### Worked example: band gap, ionisation energy and electron affinity of single layers that contain iodine

Here are 9 single layers that contain iodine together with their band gap, ionisation energy and electron affinity. These values are calculated, not measured: the method is PBE, and the program is Quantum ESPRESSO. All crystal structures were first relaxed with PBEsol, and the calculations were then done on those structures.

```
crystal	band gap (eV)	ionisation energy (eV)	electron affinity (eV)
TlI	2.60	5.06	2.455
GeSnPI	1.06	5.10	4.041
RbI	4.02	5.62	1.600
GeI2	2.09	5.73	3.640
SnI2	2.02	5.77	3.744
KI	4.13	5.78	1.645
Ge2IBr3	2.08	6.06	3.984
CdI2	2.52	6.26	3.739
PbI2	2.54	6.28	3.741
```

In most rows, the band gap is smaller when the electron affinity is larger. This is a tendency rather than a strict rule. A departure from this is found for PbI2 and GeI2. Although the electron affinity of PbI2 is larger (3.741 eV versus 3.640 eV), its band gap is larger (2.54 eV versus 2.09 eV). If we sort by band gap, KI comes out on top with 4.13 eV and GeSnPI ends up last with 1.06 eV.